## Calculated lattice parameter b, lattice parameter a and density of crystals of space group Fmmm that contain aluminium

For 12 crystals of space group Fmmm that contain aluminium, the table gives the lattice parameter b, lattice parameter a and density. The calculations used PBE as implemented in GPAW. Unlike the other columns, the mean atomic mass comes from the formula, not from the calculations.

```
crystal	b (Å)	a (Å)	density (g/cm³)	mean atomic mass (u)
AlGaCu	8.63	4.955	5.763	53.42
Al5GaIn2	8.03	6.016	4.583	54.28
TiTa2Al9	8.60	5.451	5.653	54.38
Ta2VAl9	8.50	5.426	5.804	54.64
Ta2NbAl9	8.59	5.456	6.038	58.14
NaAlAsI	11.11	6.922	3.704	62.95
Al2TeSe	11.34	6.398	4.134	65.13
Ta2Al9W	8.48	5.445	6.943	65.71
AlInCu	8.96	5.169	6.428	68.45
AlCuSn	9.06	5.289	6.358	69.75
AlGa5In2	8.28	6.180	6.053	75.65
AlCuIr	7.31	4.904	11.020	94.25
```

Where the density is higher, the lattice parameter a is usually smaller. An exception is Ta2Al9W. Its density is higher than that of AlGaCu (6.943 g/cm³ against 5.763 g/cm³), but its lattice parameter a is larger: 5.445 Å against 4.955 Å.

A second deviation occurs for AlGa5In2 and TiTa2Al9. Although the density of AlGa5In2 is higher (6.053 g/cm³ against 5.653 g/cm³), its lattice parameter a is larger (6.180 Å against 5.451 Å). Crystals that contain copper (4 of them) have a mean lattice parameter a of 5.079 Å, compared with 5.912 Å for the others.